Calculations with optB88-vdW in SIESTA 5.4.2 gave the density of states near the Fermi level, maximum atomic spin moment and degree of spin polarisation near the Fermi level listed here. The table holds 6 crystals of three elements. Before these calculations, the structures had been relaxed with rev-vdW-DF2.

```
crystal,DOS within 0.2 eV of the Fermi level (states/eV per atom),max. spin moment of an atom (μB),degree of spin polarisation (%)
ReWS4 (P-6m2),0.560,0.340,14
CoSb2Te4 (R-3m),0.612,0.526,14
ReMoTe4 (P-6m2),0.607,0.363,17
MoSn2S6 (C2/m),0.460,0.500,39
CrSbI (P-6m2),0.761,3.875,77
VAsI (P-6m2),0.601,2.955,97
```

As a rule, a larger maximum atomic spin moment comes with a higher degree of spin polarisation near the Fermi level. The rule is not strict. The tendency does not hold for CoSb2Te4 and ReMoTe4. The maximum atomic spin moment is 0.526 μB for CoSb2Te4 and 0.363 μB for ReMoTe4. The degree of spin polarisation near the Fermi level is 14 % for CoSb2Te4 and 17 % for ReMoTe4, so lower for CoSb2Te4.